**Computed lattice parameter a, shear modulus and maximum zone-centre phonon frequency without LO shift of crystals of space group Cmmm that contain oxygen**

The calculations covered 10 crystals of space group Cmmm that contain oxygen. They were done in SevenNet with SevenNet-l3i5. The table records the lattice parameter a, shear modulus and maximum zone-centre phonon frequency without LO shift for each.

| crystal | a (Å) | shear modulus (GPa) | max. phonon at Γ, no LO shift (cm⁻¹) |
|---|---|---|---|
| TaInS2O2 | 6.7643 | 38.83 | 655 |
| BiSbO4 | 7.1683 | 57.92 | 672 |
| HfTeO4 | 6.9911 | 68.67 | 650 |
| VGaO4 | 6.3307 | 76.13 | 748 |
| Y3TaO7 | 7.4425 | 83.66 | 725 |
| TiMnO4 | 6.4495 | 87.68 | 755 |
| Lu3TaO7 | 7.2711 | 90.65 | 785 |
| Zr2TiSiO8 | 6.5911 | 103.51 | 769 |
| TiSiO4 | 6.2880 | 134.20 | 794 |
| SiGeO4 | 6.1099 | 154.61 | 851 |

We saw a tendency in the table. Where the shear modulus was higher, the maximum zone-centre phonon frequency without LO shift was mostly higher too. An exception appeared with HfTeO4. Its shear modulus of 68.67 GPa exceeded the 38.83 GPa of TaInS2O2. Its maximum zone-centre phonon frequency without LO shift of 650 cm⁻¹ was nonetheless lower than that of TaInS2O2, which was 655 cm⁻¹.